Calculations with rev-vdW-DF2 in CP2K gave the volume per atom and band gap shown here. The table contains 6 crystals of space group Cmc2_1.

```
crystal   volume per atom (Å³)  band gap (eV)
Li2SiO3                   9.96          5.125
La2Ti2O7                 12.77          2.840
BrF3                     15.87          1.915
Mg2SbN3                  14.22          1.327
Cd2HgS3                  26.25          0.436
SeS3                     21.71          0.000
```

A larger band gap tends to go with a smaller volume per atom. The rule does not hold for every pair. BrF3 and Mg2SbN3 form an exception. The band gap of BrF3 is 1.915 eV, against 1.327 eV for Mg2SbN3. The volume per atom of BrF3 is 15.87 Å³, which is larger than the 14.22 Å³ of Mg2SbN3. The largest volume per atom in the table belongs to Cd2HgS3, at 26.25 Å³. The smallest belongs to Li2SiO3, at 9.96 Å³.